### Table of defect formation energy, maximum shift of a host atom and gap between filled and empty levels for oxygen interstitials

The following table contains the defect formation energy, maximum shift of a host atom and gap between filled and empty levels of 18 oxygen interstitials. These values were obtained by calculation with PBE, run in VASP.

| crystal | crystal structure | defect | defect formation energy (eV) | max. shift of a host atom (Å) | gap between filled and empty levels (eV) |
|---|---|---|---|---|---|
| NaInO2 | R-3m | O interstitial, +2.4% biaxial strain in the (0001) plane, cell of 29 atoms | 1.16 | 0.577 | 1.3 |
| Mg6SbAs3 | Cm | O interstitial, cell of 31 atoms | -3.16 | 1.847 | 0.6 |
| HfTiSi2O8 | Cmmm | O interstitial, cell of 25 atoms | 1.66 | 0.704 | 1.9 |
| SiO2 | Pna2_1 | O interstitial, cell of 25 atoms | 1.89 | 1.183 | 4.4 |
| ZnCdTe2 | P-4m2 | O interstitial, cell of 33 atoms | -0.42 | 0.596 | 0.8 |
| GaN | rock salt | O interstitial, cell of 33 atoms | 0.82 | 0.695 | 0.7 |
| SrTiO3 | cubic perovskite | O interstitial, cell of 41 atoms | 3.82 | 0.311 | 1.2 |
| HfO2 | Pbca | O interstitial, cell of 25 atoms | 1.38 | 0.736 | 3.9 |
| Sc2InN3 | I4/mmm | O interstitial, cell of 31 atoms | 0.78 | 0.650 | 1.1 |
| Si5Ge3 | R3m | O interstitial, cell of 33 atoms | -1.84 | 0.449 | 0.6 |
| SiGe5N8 | I-4 | O interstitial, cell of 29 atoms | 1.15 | 0.594 | 1.7 |
| ZnCr2O4 | I4_1/amd | O interstitial, cell of 29 atoms | 2.28 | 0.684 | 1.3 |
| PbTe | rock salt | O interstitial, cell of 33 atoms | -0.57 | 0.709 | 0.7 |
| Al2GaInN4 | Pm | O interstitial, cell of 33 atoms | 0.36 | 0.637 | 1.7 |
| ScGaN2 | Cm | O interstitial, +1% biaxial strain in the (11-20) plane, cell of 33 atoms | -0.45 | 0.608 | 1.9 |
| Se | P3_121 | O interstitial, cell of 28 atoms | -0.32 | 0.462 | 1.0 |
| ZrC | zinc blende | O interstitial, cell of 33 atoms | -1.84 | 0.139 | 0.0 |
| Sc2TiSiO7 | Cm | O interstitial, cell of 34 atoms | 1.01 | 0.887 | 3.6 |

Of the crystals in the table, the O interstitial in SrTiO3 had the highest defect formation energy, at 3.82 eV, and the O interstitial in Mg6SbAs3 the lowest, at -3.16 eV. Crystals with a larger gap between filled and empty levels tended to have a higher defect formation energy as well.

One exception was the O interstitial in Sc2TiSiO7, whose gap between filled and empty levels of 3.6 eV was larger than the 1.2 eV of the O interstitial in SrTiO3, while its defect formation energy, 1.01 eV, was lower than that of the O interstitial in SrTiO3, 3.82 eV. Averaged over the 7 crystals that contain oxygen, the defect formation energy was 1.89 eV, and over the remaining ones -0.50 eV.